Below are 12 crystals that contain niobium. For each, the mean nearest-neighbour distance, formation energy and density were calculated with PET-OMat-S, using UPET.

```
crystal,mean nearest-neighbour distance (Å),formation energy (eV/atom),density (g/cm³)
HfNb5N6 (P-6m2),2.2289,-1.1845,9.11
Nb2VN3 (Pmn2_1),2.1574,-1.1218,7.46
ZrNbCN (R3m),2.2624,-1.1078,7.35
Hf3Nb2Mo3N8 (Pm),2.2196,-0.9340,10.46
TaNbAsP (Cm),2.5664,-0.7644,9.34
Ti3Nb3Al2C4 (P-3m1),2.2733,-0.7008,5.47
NbV2B3 (I4/mmm),2.1400,-0.4233,5.83
NbWSi4 (F222),2.5428,-0.3946,7.56
Ti2NbNiSi8 (Pmm2),2.4869,-0.3466,4.61
NbRu (Cmmm),2.6682,-0.0477,9.99
Ta3Nb4W2Mo (Amm2),2.7849,-0.0418,13.05
ZrNb (P2_1/m),2.8651,0.0741,7.44
```

At the top of the range lies ZrNb, with a mean nearest-neighbour distance of 2.8651 Å. At the bottom lies NbV2B3, with 2.1400 Å. A trend is visible. Crystals with a higher formation energy mostly show a larger mean nearest-neighbour distance. NbV2B3 is an exception. Its formation energy is higher than that of ZrNbCN (-0.4233 eV/atom against -1.1078 eV/atom). Yet its mean nearest-neighbour distance, 2.1400 Å, is smaller than that of ZrNbCN, 2.2624 Å. Ti2NbNiSi8 is a further exception. Its formation energy is higher than that of TaNbAsP, -0.3466 eV/atom against -0.7644 eV/atom. Yet its mean nearest-neighbour distance is smaller, 2.4869 Å against 2.5664 Å.